## Calculated volume per atom and density for crystals of three elements

The volume per atom and density of 10 crystals of three elements were calculated with rev-vdW-DF2 in Quantum ESPRESSO 7.5 and are gathered in the table that follows. The column of mean atomic masses is derived from the formulas and is independent of the calculations.

| crystal | structure | volume per atom (Å³) | density (g/cm³) | mean atomic mass (u) |
|---|---|---|---|---|
| PbBi2Te4 | R-3m | 34.677 | 7.77 | 162.2 |
| Bi4P2Se3 | P-3m1 | 27.146 | 7.71 | 126.1 |
| Tl2SnTe3 | C2/m | 35.441 | 7.11 | 151.7 |
| HfWS4 | P-6m2 | 19.822 | 6.85 | 81.8 |
| ZrPdSe4 | P2/m | 22.834 | 6.22 | 85.6 |
| GeSnTe2 | P4/nmm | 30.155 | 6.15 | 111.6 |
| AuAsF4 | Cmmm | 16.622 | 5.79 | 58.0 |
| Ga2PN | Amm2 | 16.894 | 4.53 | 46.1 |
| Sb2I2F11 | C2 | 18.148 | 4.31 | 47.1 |
| MgSnO2 | P4mm | 18.048 | 4.03 | 43.8 |

The density and the mean atomic mass move largely in step, and a higher mean atomic mass is found mostly among the crystals whose density is higher. Not every pair follows it, however. For HfWS4 the density is 6.85 g/cm³ and for GeSnTe2 it is 6.15 g/cm³, so HfWS4 has the higher density, but its mean atomic mass of 81.8 u is lower than the 111.6 u found for GeSnTe2. The lower density of GeSnTe2 follows from its atoms taking up more room than those of HfWS4, 30.155 Å³ against 19.822 Å³ per atom, which outweighs their greater mass. The density ranges from 4.03 g/cm³ for MgSnO2 to 7.77 g/cm³ for PbBi2Te4. Averaged over the 3 crystals that contain tellurium, the density is 7.01 g/cm³, against 5.63 g/cm³ for the rest.